Here we have 10 films with (11-20) faces, and for each one the table lists the band gap, ionisation energy and electron affinity, all calculated with PBE in VASP 6.6.1. One thing to keep in mind is that the structures were relaxed beforehand with a different method, PBEsol.

| crystal | crystal structure | film | band gap (eV) | ionisation energy (eV) | electron affinity (eV) |
|---|---|---|---|---|---|
| Al2PN(11-20) | R3m | 5.2 Å | 0.8 | 5.192 | 4.4 |
| ZnSiN2(11-20) | R-3m | 7.1 Å | 0.2 | 4.521 | 4.3 |
| B2PN(11-20) | R3m | 5.8 Å | 1.1 | 5.341 | 4.2 |
| LiScTe2(11-20) | R3m | 6.9 Å | 1.1 | 5.219 | 4.1 |
| In2SbP(11-20) | R3m | 4.4 Å | 1.5 | 5.040 | 3.6 |
| SiGe2Sn(11-20) | R3m | 8.2 Å, H-capped | 1.0 | 4.539 | 3.5 |
| Mg3P2(11-20) | P-3m1 | 8.3 Å | 0.9 | 4.339 | 3.4 |
| Si3Sn(11-20) | R3m | 6.0 Å, H-capped | 1.5 | 4.814 | 3.4 |
| CdPbTeSe(11-20) | R3m | 6.4 Å | 1.6 | 4.901 | 3.3 |
| La2O3(11-20) | P-3m1 | 7.8 Å | 2.7 | 3.932 | 1.2 |

Broadly, crystals with a larger band gap have a smaller electron affinity, though not every pair follows this. Not every pair fits. With 1.1 eV, B2PN(11-20) has a larger band gap than Mg3P2(11-20) (0.9 eV), and still its electron affinity of 4.2 eV is larger than that of Mg3P2(11-20), 3.4 eV.